The table below lists the defect formation energy, maximum shift of a host atom and outward shift of the neighbours of 7 point defects in crystals that contain germanium, which I calculated with MACE-MPA-0 in MACE.

```
crystal     crystal structure                                                           defect  defect formation energy (eV)  max. shift of a host atom (Å)  mean outward shift of neighbours (Å)
Si9Ge3N16                  P1                       Si vacancy (site 8 of 9), cell of 27 atoms                          9.28                           1.09                                   0.4
Si5Ge3Sn6                  Cm      Sn-on-Si antisite (next to 2 Si and 2 Sn), cell of 28 atoms                          0.12                           0.21                                   0.2
GeSb2Te3Se                  –                       Te-on-Se antisite, sheet, cell of 28 atoms                          0.19                           0.11                                   0.1
Si2Ge                   I-4m2               Ge-on-Si antisite (next to 4 Si), cell of 30 atoms                         −0.01                           0.03                                   0.0
SiGe                       Pm                Si-on-Ge antisite (site 1 of 4), cell of 32 atoms                         −0.06                           0.04                                   0.0
WMoSi2Ge2                Amm2  Ge vacancy (next to 2 Ge, 2 Mo, 3 Si and 3 W), cell of 35 atoms                          0.99                           0.21                                   0.0
Si3Ge3N8                  P-6                              Si-on-Ge antisite, cell of 28 atoms                         −2.40                           0.09                                  −0.1
```

On the whole, the maximum shift of a host atom is larger where the defect formation energy is higher. The Ge-on-Si antisite in Si2Ge and the Si-on-Ge antisite in Si3Ge3N8 go against this. The Ge-on-Si antisite in Si2Ge has the higher defect formation energy of the two, −0.01 eV compared with −2.40 eV, but its maximum shift of a host atom, 0.03 Å, is smaller than the 0.09 Å of the Si-on-Ge antisite in Si3Ge3N8.

Defect energies are for neutral defects, with atoms exchanged with the pure elements.